### Computed mean nearest-neighbour distance, maximum zone-centre phonon frequency without LO shift, minimum direct gap and minimum optical phonon frequency of selected crystals that contain niobium

For each of 7 crystals that contain niobium, the table records the mean nearest-neighbour distance, maximum zone-centre phonon frequency without LO shift, minimum direct gap and minimum optical phonon frequency as calculated with PBEsol in the unnamed code.

```
crystal,structure,mean nearest-neighbour distance (Å),"max. phonon at Γ, no LO shift (cm⁻¹)",minimum direct gap (eV),min. optical phonon at Γ (cm⁻¹)
TaNbV2O10,Pm,1.7732,976,1.89,34.3
Sr3Nb2O8,R-3m,1.9797,871,4.28,-106.7
NbAsO4,P-1,1.8241,904,2.30,68.5
Na2TaNbO6,R-3,2.0631,922,2.35,-112.2
Sr2LaNbO6,Pmm2,2.0885,768,2.67,-51.9
NbBiO4,P-4m2,2.1211,578,0.84,-200.8
NbGaCl6,R-3,2.4227,344,0.98,37.0
```

There is a general tendency for the maximum zone-centre phonon frequency without LO shift to be lower in crystals with a larger mean nearest-neighbour distance. The tendency does not hold for Na2TaNbO6 and Sr3Nb2O8. With a mean nearest-neighbour distance of 2.0631 Å, Na2TaNbO6 exceeds Sr3Nb2O8 (1.9797 Å), while its maximum zone-centre phonon frequency without LO shift of 922 cm⁻¹ is higher than the 871 cm⁻¹ of Sr3Nb2O8.

In the table of phonon frequencies, a negative value denotes an imaginary frequency, which indicates that the structure is not stable in this form.